Here we look at 14 crystals of space group Imm2. For each one, SCAN calculations in VASP gave the mean nearest-neighbour distance, formation energy and band gap shown in the table.

<table>
<tr><th>crystal</th><th>mean nearest-neighbour distance (Å)</th><th>formation energy (eV/atom)</th><th>band gap (eV)</th></tr>
<tr><td>GeSn2Pb3</td><td>2.8205</td><td>0.1061</td><td>0.000</td></tr>
<tr><td>In4BAsP4</td><td>2.4286</td><td>-0.0854</td><td>0.286</td></tr>
<tr><td>YGa3InN5</td><td>2.1414</td><td>-0.3825</td><td>1.159</td></tr>
<tr><td>TaNbN2</td><td>2.2250</td><td>-1.2669</td><td>0.000</td></tr>
<tr><td>AlGaInAs3</td><td>2.4894</td><td>-0.4174</td><td>0.807</td></tr>
<tr><td>SiGe9</td><td>2.4367</td><td>0.0071</td><td>0.414</td></tr>
<tr><td>Ge5SnPb4</td><td>2.7108</td><td>0.1786</td><td>0.000</td></tr>
<tr><td>Ge9Pb</td><td>2.4860</td><td>0.0673</td><td>0.000</td></tr>
<tr><td>TaVP2</td><td>2.4249</td><td>-0.8786</td><td>0.000</td></tr>
<tr><td>TiTaN2</td><td>2.1785</td><td>-1.4520</td><td>0.000</td></tr>
<tr><td>AlIn4AsP4</td><td>2.5090</td><td>-0.3950</td><td>1.125</td></tr>
<tr><td>YSc3InN5</td><td>2.2702</td><td>-1.6805</td><td>0.980</td></tr>
<tr><td>TiVP2</td><td>2.4158</td><td>-0.9612</td><td>0.000</td></tr>
<tr><td>GaIn2SbP2</td><td>2.4742</td><td>-0.2767</td><td>0.546</td></tr>
</table>

Ge5SnPb4 has the highest formation energy, 0.1786 eV/atom, and YSc3InN5 the lowest, -1.6805 eV/atom. Crystals with a higher formation energy mostly have a larger mean nearest-neighbour distance as well. AlGaInAs3 and In4BAsP4 break the rule: In4BAsP4 has a higher formation energy (-0.0854 eV/atom against -0.4174 eV/atom) and still a smaller mean nearest-neighbour distance (2.4286 Å against 2.4894 Å). The same happens with YGa3InN5 and TiVP2: the formation energy of YGa3InN5 is higher (-0.3825 eV/atom against -0.9612 eV/atom), but its mean nearest-neighbour distance of 2.1414 Å is smaller than the 2.4158 Å of TiVP2.